Listed here are 9 crystals of space group P6_3/mmc with their density and volume per atom, calculated at the PBE level using VASP.

```
crystal  density (g/cm³)  volume per atom (Å³)
LiH3                 0.4                  9.24
CrB3S2               4.1                  9.93
ZnC3                 3.4                 12.34
Ru2Mo               11.4                 14.45
TiAl                 2.6                 23.83
NaSnS3               3.1                 25.39
N                    0.8                 27.60
Cd2Se3               4.7                 32.37
KY3                  3.3                 38.73
```

Among these crystals, the volume per atom reaches its maximum of 38.73 Å³ for KY3 and its minimum of 9.24 Å³ for LiH3. Sorting the crystals by density does not bring their volumes per atom into any recognizable pattern. To obtain the density, I divide the mean atomic mass by the volume per atom. For masses in u and volumes in Å³, a factor of 1.6605 converts the result to g/cm³.